### Computed band gaps for crystals that contain oxygen

The band gaps of 10 crystals that contain oxygen were computed at the SCAN level with VASP 6.6.1. The table below gives the results. The crystal structures had been relaxed with r2SCAN before these calculations. No calculation was needed for the mean atomic mass, which followed from the formula.

```
crystal             band gap (eV)  mean atomic mass (u)
CaLi2SiO4 (I-42m)            6.17                    18
BaZr2SnO6 (Pmm2)             3.20                    53
ZrTi2Pb3O9 (Pmm2)            2.46                    64
MnWO4 (P2/c)                 1.31                    50
NaHf2AlO6 (P4/mmm)           0.31                    50
ZnCdO2 (R3m)                 0.28                    52
InCuSn2O6 (R3)               0.00                    51
Ti2TaIrO8 (Pmmm)             0.00                    50
Sr2AlBiO6 (P4/mmm)           0.00                    51
Ti3WO8 (C2/m)                0.00                    38
```

Across the entries, the band gap and the mean atomic mass varied without a clear pattern between them.